**Crystals that contain vanadium and their maximum atomic spin moments**

We look at the maximum atomic spin moments of 10 crystals that contain vanadium. The numbers are calculated, not measured. The method is HSE03, and the program is the unnamed code. The geometries come from an earlier relaxation with PBE. Note the difference in origin: the mean atomic mass is set by the formula, while the other values are calculated.

| crystal | structure | mean atomic mass (u) | max. spin moment of an atom (μB) |
|---|---|---|---|
| TiVO4 | I-4m2 | 27 | 0.89 |
| VP2O7 | P2_1 | 22 | 0.81 |
| TiV3O8 | Cm | 27 | 0.78 |
| TiNbV2O8 | C2/m | 31 | 1.21 |
| VO2 | C2/m | 28 | 0.82 |
| VSi3C4 | P3m1 | 23 | 0.81 |
| V3WO8 | P1 | 39 | 1.45 |
| VO2 | I4/m | 28 | 0.81 |
| HfNbV2O8 | P2 | 42 | 1.47 |
| ZrTi3VN5 | I4mm | 36 | 1.41 |

The maximum atomic spin moment and the mean atomic mass tend to go together. A larger maximum atomic spin moment mostly comes with a higher mean atomic mass. An exception appears with TiVO4 and VO2 (I4/m). Of the two, TiVO4 has the larger maximum atomic spin moment: 0.89 μB versus 0.81 μB. Its mean atomic mass, however, is lower: 27 u versus 28 u. Of all crystals in the table, HfNbV2O8 has the largest maximum atomic spin moment, at 1.47 μB. The smallest maximum atomic spin moment belongs to TiV3O8, at 0.78 μB.

These results do not tell us which crystals can be made. Some of the crystals exist only on paper.